Table of surface energy, band gap, work function and mean nearest-neighbour distance for films that contain lutetium

Values of surface energy, band gap, work function and mean nearest-neighbour distance for 10 films that contain lutetium. They were calculated in VASP with r2SCAN.

```
crystal        crystal structure    film  surface energy (J/m²)  band gap (eV)  work function (eV)  mean nearest-neighbour distance (Å)
LuBi(001)              rock salt  18.4 Å                   0.54          0.000                 4.0                                3.070
LuAu(110)              CsCl type   9.8 Å                   1.16          0.000                 3.6                                2.939
LiLu2Pt(110)             Heusler   7.2 Å                   1.17          0.000                 3.5                                2.901
LuGa3(111)            Cu3Au type   7.2 Å                   1.06          0.000                 4.1                                2.854
Lu2Pd2Pb(100)             P4/mbm  11.5 Å                   1.23          0.000                 3.2                                2.832
LuAl3(0001)             P6_3/mmc   9.2 Å                   1.37          0.000                 4.0                                2.821
Lu2InPd2(100)             P4/mbm   7.6 Å                   1.43          0.000                 3.4                                2.819
LuCoCuP2(100)              I-4m2   5.6 Å                   1.60          0.000                 4.3                                2.343
LuB2(11-20)               P6/mmm  11.3 Å                   2.59          0.000                 3.4                                2.045
LuNi2B2C(100)             I4/mmm   3.4 Å                   2.39          0.000                 4.6                                1.797
```

LuBi(001) has the largest mean nearest-neighbour distance in the table, 3.070 Å. LuNi2B2C(100) has the smallest mean nearest-neighbour distance, 1.797 Å. The mean nearest-neighbour distance mostly runs against the surface energy. A higher surface energy tends to mean a smaller mean nearest-neighbour distance. An example that breaks the trend is LuAu(110), whose surface energy of 1.16 J/m² is higher than the 1.06 J/m² of LuGa3(111), but whose mean nearest-neighbour distance of 2.939 Å is larger than the 2.854 Å of LuGa3(111).